This memo covers 17 crystals of space group C2/m. For each one the table gives volume per atom and net spin moment per atom, as calculated with PBEsol in VASP.

```json
[
  {"crystal": "MnAu4", "volume per atom (Å³)": 16.432, "net moment per atom (μB)": 0.000},
  {"crystal": "Ba2LaRuO6", "volume per atom (Å³)": 15.307, "net moment per atom (μB)": 0.300},
  {"crystal": "KCr3O8", "volume per atom (Å³)": 14.773, "net moment per atom (μB)": 0.250},
  {"crystal": "GdAlO3", "volume per atom (Å³)": 12.889, "net moment per atom (μB)": 1.400},
  {"crystal": "FeAgS2O8", "volume per atom (Å³)": 12.784, "net moment per atom (μB)": 0.417},
  {"crystal": "ZrVCo4Si4", "volume per atom (Å³)": 12.613, "net moment per atom (μB)": 0.042},
  {"crystal": "GdGa3O6", "volume per atom (Å³)": 12.499, "net moment per atom (μB)": 0.700},
  {"crystal": "Na2Cu2TeO6", "volume per atom (Å³)": 12.405, "net moment per atom (μB)": 0.000},
  {"crystal": "Zn4Fe3", "volume per atom (Å³)": 12.242, "net moment per atom (μB)": 0.912},
  {"crystal": "Fe2Pd", "volume per atom (Å³)": 12.231, "net moment per atom (μB)": 0.000},
  {"crystal": "Co2Cu2Ag", "volume per atom (Å³)": 12.121, "net moment per atom (μB)": 0.650},
  {"crystal": "TiFe2", "volume per atom (Å³)": 11.999, "net moment per atom (μB)": 0.000},
  {"crystal": "HfTi2TaO8", "volume per atom (Å³)": 11.257, "net moment per atom (μB)": 0.077},
  {"crystal": "VO2", "volume per atom (Å³)": 11.075, "net moment per atom (μB)": 0.333},
  {"crystal": "Ni7Pd", "volume per atom (Å³)": 10.967, "net moment per atom (μB)": 0.594},
  {"crystal": "MgCu6O7", "volume per atom (Å³)": 9.165, "net moment per atom (μB)": 0.076},
  {"crystal": "LiNiO2", "volume per atom (Å³)": 8.269, "net moment per atom (μB)": 0.250}
]
```

For ZrVCo4Si4 and GdGa3O6 the volume per atom is almost equal (12.613 Å³ vs. 12.499 Å³), whereas the net spin moment per atom is clearly different (0.042 μB vs. 0.700 μB). We could not find any clear link between volume per atom and net spin moment per atom in these results.